What we had here were 9 crystals of four elements, and for each of them we calculated the mean nearest-neighbour distance, density and formation energy with LDA, using SIESTA. Calculations like these did not tell us whether all of these crystals can be made, and some of them exist only on paper.

```
crystal              mean nearest-neighbour distance (Å)  density (g/cm³)  formation energy (eV/atom)
Si2GeSnO8 (P-4m2)                                   1.64            2.531                      −2.116
Al3GaPb2O8 (P1)                                     1.84            5.939                      −2.541
InAg5SbO6 (P312)                                    2.12            8.128                      −0.908
Zn5TeSe2S2 (Imm2)                                   2.38            5.125                      −0.572
Al4NiCuIr2 (Cmmm)                                   2.51           10.168                      −0.705
RbMgHBr2 (Pmmm)                                     2.53            3.889                      −1.502
Al4Ni2AgIr (P4/mmm)                                 2.54            8.501                      −0.570
Cd4Te2SeS (P3m1)                                    2.64            5.725                      −0.420
GaTlTeSe (P4_2/mcm)                                 2.73            7.406                      −0.427
```

On the whole, formation energy and mean nearest-neighbour distance moved together here. Where the formation energy was higher, the mean nearest-neighbour distance was mostly larger. Take Zn5TeSe2S2 and RbMgHBr2. Zn5TeSe2S2 had a higher formation energy (−0.572 eV/atom vs. −1.502 eV/atom) but a smaller mean nearest-neighbour distance (2.38 Å vs. 2.53 Å), which went against the trend. The highest formation energy in the table belonged to Cd4Te2SeS (−0.420 eV/atom), and the lowest formation energy belonged to Al3GaPb2O8 (−2.541 eV/atom). We grouped together the 3 crystals that contain oxygen. Their formation energy averaged −1.855 eV/atom, while the other crystals averaged −0.699 eV/atom.